Band gaps of crystals that contain zinc

For 12 crystals that contain zinc, PBE+D3(BJ) calculations in CP2K yield the band gaps shown in the table. Before these runs, PBEsol relaxes each crystal structure. The formula alone sets the mean atomic mass, so this column is not a calculated result.

\begin{tabular}{lrrr}
\hline
crystal & structure & band gap (eV) & mean atomic mass (u) \\
\hline
ZnSiP2 & P3m1 & 0.000 & 39 \\
La2ZnPbO6 & P4/mmm & 0.000 & 65 \\
Zn3CdO4 & P3m1 & 0.221 & 47 \\
Zn2CdHgTe4 & I-4 & 0.566 & 119 \\
MgZn4CdO6 & R3 & 0.889 & 41 \\
MgZn4O5 & Cm & 1.134 & 37 \\
Zn2SeS & Pmc2\_1 & 1.709 & 60 \\
Mg2ZnCdO4 & R-3m & 1.792 & 36 \\
Mg3Zn2O5 & Immm & 2.304 & 28 \\
Zn2SiSnO6 & R3 & 2.329 & 37 \\
Mg2ZnO3 & C2/m & 2.694 & 27 \\
ZnSe2O5 & C2/c & 3.019 & 38 \\
\hline
\end{tabular}

Crystals with a larger band gap mostly have a lower mean atomic mass. Zn2SeS and ZnSiP2 go the other way. Zn2SeS has the larger band gap, 1.709 eV against 0.000 eV, and still its mean atomic mass is higher, 60 u against 39 u. Mg2ZnCdO4 and ZnSe2O5 form another counterexample. ZnSe2O5 carries the larger band gap of the two, 3.019 eV to 1.792 eV, yet ZnSe2O5 ends up with a higher mean atomic mass, 38 u versus 36 u.